Comparing crystals that contain lithium by band gaps

In this example, GPAW 26.7.0 and PBE0@PBE were used to calculate the band gaps for 8 crystals that contain lithium, and the results are collected in the table below. These calculations start from structures that had already been relaxed with PBE. The column with the mean atomic mass is worked out from the formula and is not an output of the calculations.

```
crystal     structure  band gap (eV)  mean atomic mass (u)
RbLiTa2O6        Amm2           4.96                  55.0
LiAgCl2        Pmn2_1           4.68                  46.4
LiAgGeO3         Pmm2           2.66                  39.2
KNaLi2Se2        P4mm           3.72                  39.0
Li2NbPO6           R3           5.86                  23.4
Li2AlGaO4        C2/m           6.98                  21.8
Li3Al2GaO6       C2/m           7.47                  20.0
LiCNO              Cm           6.98                  12.2
```

One trend stands out: when the mean atomic mass is higher, the band gap is in most cases smaller. Exceptions do occur, such as RbLiTa2O6 compared with LiAgGeO3. With 55.0 u against 39.2 u, RbLiTa2O6 has the higher mean atomic mass, but its band gap (4.96 eV) is larger than that of LiAgGeO3 (2.66 eV).

Remember that some of these crystals exist only on paper, and calculations of this kind do not show whether all of them can be made.